Maximum shift of a host atom, outward shift of the neighbours and defect formation energy for point defects in crystals that contain aluminium

For 7 point defects in crystals that contain aluminium, MACE calculations at the MACE-MPA-0 level give the maximum shift of a host atom, outward shift of the neighbours and defect formation energy shown below.

```
crystal     crystal structure                                                                         defect  max. shift of a host atom (Å)  mean outward shift of neighbours (Å)  defect formation energy (eV)
AlN                  wurtzite                                             Al-on-N antisite, cell of 36 atoms                           0.96                                 0.382                         7.596
Ca4Al6O13               I-43m                                      O vacancy (4-fold site), cell of 45 atoms                           0.27                                 0.273                         6.733
AlP               zinc blende                                             Al-on-P antisite, cell of 54 atoms                           0.12                                 0.118                         4.454
GaAlN2                 Pmc2_1                                      N vacancy (site 1 of 2), cell of 31 atoms                           0.16                                -0.085                         4.367
TiTaAl6                  Cmmm                                     Al vacancy (site 1 of 3), cell of 31 atoms                           0.04                                -0.021                         2.043
Al2AsP                     Cm  P-on-As antisite, −3.6% biaxial strain in the (11-20) plane, cell of 36 atoms                           0.07                                -0.069                        -0.491
AlIn2Cu3O6               C2/m                              Al-on-Cu antisite (4-fold site), cell of 36 atoms                           0.19                                -0.175                        -1.507
```

As defect formation energy rises, outward shift of the neighbours mostly rises too. Compare the N vacancy in GaAlN2 with the Al vacancy in TiTaAl6. With 4.367 eV, the N vacancy in GaAlN2 has the higher defect formation energy (against 2.043 eV), yet its outward shift of the neighbours of -0.085 Å is smaller than the -0.021 Å of the Al vacancy in TiTaAl6. The outward shift of the neighbours is largest for the Al-on-N antisite in AlN, at 0.382 Å, and smallest for the Al-on-Cu antisite in AlIn2Cu3O6, at -0.175 Å.

Defect energies are for neutral defects, with atoms exchanged with the pure elements.